The table below lists the maximum zone-centre phonon frequency without LO shift, Young's modulus and density of 8 crystals that contain zirconium, all calculated with SevenNet-l3i5+D3(BJ) in SevenNet.

<table>
<tr><th>crystal</th><th>max. phonon at Γ, no LO shift (cm⁻¹)</th><th>Young's modulus (GPa)</th><th>density (g/cm³)</th></tr>
<tr><td>Zr2HfSe6 (C2/m)</td><td>255.64</td><td>53</td><td>6.245</td></tr>
<tr><td>Zr2Se3S (Cm)</td><td>324.24</td><td>53</td><td>5.184</td></tr>
<tr><td>Zr2SeS3 (P3m1)</td><td>362.99</td><td>54</td><td>4.331</td></tr>
<tr><td>CeZrS2O2 (R3m)</td><td>509.48</td><td>45</td><td>4.729</td></tr>
<tr><td>ZrHf3N4Cl4 (Cm)</td><td>668.22</td><td>70</td><td>6.729</td></tr>
<tr><td>ZrHf3O8 (P1)</td><td>743.92</td><td>234</td><td>8.999</td></tr>
<tr><td>ZrSi4C5 (R3m)</td><td>873.55</td><td>119</td><td>3.839</td></tr>
<tr><td>ZrHfSi2N4O2 (P1)</td><td>962.58</td><td>138</td><td>4.869</td></tr>
</table>

Looking down the maximum zone-centre phonon frequency without LO shift column, the largest value belongs to ZrHfSi2N4O2 (962.58 cm⁻¹) and the smallest to Zr2HfSe6 (255.64 cm⁻¹). The maximum zone-centre phonon frequency without LO shift and the Young's modulus mostly go up together in this table: a higher maximum zone-centre phonon frequency without LO shift usually comes with a higher Young's modulus. CeZrS2O2 goes against this: its maximum zone-centre phonon frequency without LO shift is higher than that of Zr2HfSe6 (509.48 cm⁻¹ against 255.64 cm⁻¹), yet its Young's modulus is lower (45 GPa against 53 GPa).